Here you find 12 point defects in crystals that contain rubidium, each with its gap between filled and empty levels and substitution energy. These numbers come from PBEsol calculations run in Quantum ESPRESSO 7.5.

```
crystal     crystal structure                      defect  gap between filled and empty levels (eV)  substitution energy (eV)
RbLaTiO4                 I4mm   N-doped, cell of 35 atoms                                     0.000                      5.75
Rb2SnCl6                Fm-3m  Ba-doped, cell of 36 atoms                                     0.000                     -1.60
RbKSe3                     P1  Sb-doped, cell of 30 atoms                                     0.000                      1.30
CsRbSnI6                F-43m  Ga-doped, cell of 36 atoms                                     0.000                      0.68
CsRbNiF6                F-43m  Sr-doped, cell of 36 atoms                                     0.000                     -3.39
CsRbCl2                P4/mmm  Te-doped, cell of 32 atoms                                     0.185                      3.74
Rb2ICl                 P4/mmm   S-doped, cell of 32 atoms                                     0.400                      3.15
RbCuO                  I4/mmm  Ag-doped, cell of 36 atoms                                     1.122                      0.57
CsRbIn2Te4                 C2  Se-doped, cell of 32 atoms                                     1.511                     -0.39
CsRb3H4                 Pm-3m   K-doped, cell of 32 atoms                                     2.387                     -0.12
Rb4HCl3                P4/mmm   F-doped, cell of 32 atoms                                     3.127                     -1.14
RbBr                rock salt   I-doped, cell of 32 atoms                                     4.076                      0.51
```

Knowing the gap between filled and empty levels of a crystal here does not tell you much about its substitution energy.

We treat neutral defects only, with energies for atoms exchanged with the pure elements.